### Table of maximum zone-centre phonon frequency without LO shift, elastic constant C44, formation energy and elastic constant C12 for crystals of three elements

In UPET 0.3.1, we ran PET-OMat-S calculations on 9 crystals of three elements. The table holds the resulting maximum zone-centre phonon frequency without LO shift, elastic constant C44, formation energy and elastic constant C12.

```json
[
  {"crystal": "TlSbTe2 (R-3m)", "max. phonon at Γ, no LO shift (cm⁻¹)": 130.19, "C44 (GPa)": 19.44, "formation energy (eV/atom)": -0.2340, "C12 (GPa)": 15},
  {"crystal": "MnFeTe2 (P-3m1)", "max. phonon at Γ, no LO shift (cm⁻¹)": 202.30, "C44 (GPa)": 44.80, "formation energy (eV/atom)": -0.0262, "C12 (GPa)": 18},
  {"crystal": "Mn2ZnCd (P4/mmm)", "max. phonon at Γ, no LO shift (cm⁻¹)": 213.78, "C44 (GPa)": 70.50, "formation energy (eV/atom)": 0.1638, "C12 (GPa)": 36},
  {"crystal": "InBSb2 (P-4m2)", "max. phonon at Γ, no LO shift (cm⁻¹)": 468.48, "C44 (GPa)": 33.73, "formation energy (eV/atom)": 0.3732, "C12 (GPa)": 38},
  {"crystal": "Mg2CdSn (F-43m)", "max. phonon at Γ, no LO shift (cm⁻¹)": 181.90, "C44 (GPa)": 13.25, "formation energy (eV/atom)": -0.0314, "C12 (GPa)": 46},
  {"crystal": "Ni2SeS (P-6m2)", "max. phonon at Γ, no LO shift (cm⁻¹)": 223.68, "C44 (GPa)": 7.70, "formation energy (eV/atom)": -0.2394, "C12 (GPa)": 107},
  {"crystal": "Ni3Ag4Ir (R3m)", "max. phonon at Γ, no LO shift (cm⁻¹)": 256.52, "C44 (GPa)": 36.00, "formation energy (eV/atom)": 0.2540, "C12 (GPa)": 120},
  {"crystal": "Al5GaN6 (R3)", "max. phonon at Γ, no LO shift (cm⁻¹)": 702.88, "C44 (GPa)": 108.76, "formation energy (eV/atom)": -1.3067, "C12 (GPa)": 122},
  {"crystal": "TaFeN2 (P-6m2)", "max. phonon at Γ, no LO shift (cm⁻¹)": 600.00, "C44 (GPa)": 13.01, "formation energy (eV/atom)": -0.4909, "C12 (GPa)": 178}
]
```

If you compare the elastic constant C12 and the maximum zone-centre phonon frequency without LO shift column, you will see that a higher elastic constant C12 mostly goes with a higher maximum zone-centre phonon frequency without LO shift. One exception is Mg2CdSn, whose elastic constant C12 of 46 GPa is higher than the 36 GPa of Mn2ZnCd, whilst its maximum zone-centre phonon frequency without LO shift, 181.90 cm⁻¹, is lower than 213.78 cm⁻¹.